**Table: density of states near the Fermi level and degree of spin polarisation near the Fermi level of crystals that contain copper**

For 15 crystals that contain copper, the table lists density of states near the Fermi level and degree of spin polarisation near the Fermi level. These are calculated values, obtained with revPBE in FLEUR. I should mention that the crystal structures were relaxed beforehand with PBEsol, not with the method used here. Whether all of these crystals can be made is not something calculations like these can settle. Some of them exist only on paper.

| crystal | DOS within 0.2 eV of the Fermi level (states/eV per atom) | degree of spin polarisation (%) |
|---|---|---|
| Co2NiCu2 (R3m) | 0.7 | 54.5 |
| CoCu (Pmmn) | 0.9 | 62.1 |
| HfVCu2O4 (P4/mmm) | 0.3 | 29.6 |
| NiCuPt (P3m1) | 1.2 | 62.9 |
| MnCoCuPt (Pmmm) | 1.0 | 5.6 |
| CoCu3 (Cmmm) | 0.7 | 49.6 |
| In2CoCu (P-6m2) | 0.7 | 24.4 |
| NiCu2Ru (P4/mmm) | 1.4 | 46.6 |
| CoNiCu2 (I-4m2) | 1.2 | 71.9 |
| FeCu2GeS4 (I-42m) | 0.2 | 34.6 |
| CoCuPt (P3m1) | 0.9 | 62.5 |
| Cu2PtRh (I-4m2) | 1.2 | 10.2 |
| FeCuCl4 (Cmmm) | 0.7 | 2.4 |
| MnCuCl4 (Cmmm) | 0.5 | 99.9 |
| MnCuPt (P3m1) | 0.8 | 34.8 |

The density of states near the Fermi level is highest for NiCu2Ru, at 1.4 states/eV per atom, and lowest for FeCu2GeS4, at 0.2 states/eV per atom. The density of states near the Fermi level does not follow the degree of spin polarisation near the Fermi level in any clear way in this set. The mean density of states near the Fermi level is 1.1 states/eV per atom for the 4 crystals that contain nickel and 0.7 states/eV per atom for all the others. FeCu2GeS4 and MnCuPt have almost the same degree of spin polarisation near the Fermi level (34.6 % and 34.8 %), but their density of states near the Fermi level differs clearly (0.2 states/eV per atom against 0.8 states/eV per atom).